### Minimum direct gaps for a set of crystals of three elements

Listed below are 17 crystals of three elements together with their minimum direct gaps, as calculated in VASP at the HSEsol level. The geometries used here come from an earlier relaxation with r2SCAN+rVV10. The mean atomic mass is simply read off from the formula of each crystal, not obtained from the calculations.

| crystal | structure | mean atomic mass (u) | minimum direct gap (eV) |
|---|---|---|---|
| GaBN2 | Aem2 | 27.14 | 4.540 |
| WMoO6 | Pm | 46.97 | 3.694 |
| AlBN2 | Aem2 | 16.45 | 4.474 |
| Pb2TeSe | Pmn2_1 | 155.24 | 0.820 |
| GeBi2Te4 | R3m | 143.00 | 0.544 |
| HfSeS | Pm | 96.51 | 1.189 |
| GeSb2Te4 | R3m | 118.08 | 0.426 |
| HfPtS4 | P2/m | 83.64 | 1.806 |
| SnSb2Te4 | R-3m | 124.66 | 0.458 |
| SnSeS | Pm | 76.58 | 1.444 |
| NiPS3 | C2/m | 37.17 | 2.857 |
| LiGaO2 | P4mm | 27.17 | 2.221 |
| WMoSe4 | C2/m | 99.28 | 1.772 |
| WMo3Te8 | Imm2 | 124.37 | 1.342 |
| AlBN2 | P3m1 | 16.45 | 3.314 |
| HfPtSe4 | C2/m | 114.91 | 1.127 |
| GeSiC2 | R3m | 31.18 | 1.979 |

There is a tendency, rather than a strict rule, for a larger minimum direct gap to accompany a lower mean atomic mass. The trend does not hold for WMoO6 and LiGaO2. Although the minimum direct gap of WMoO6 is larger (3.694 eV against 2.221 eV), its mean atomic mass of 46.97 u is higher than the 27.17 u of LiGaO2. For the minimum direct gap, the extremes are GaBN2 (4.540 eV) and GeSb2Te4 (0.426 eV), the former being the largest and the latter the smallest.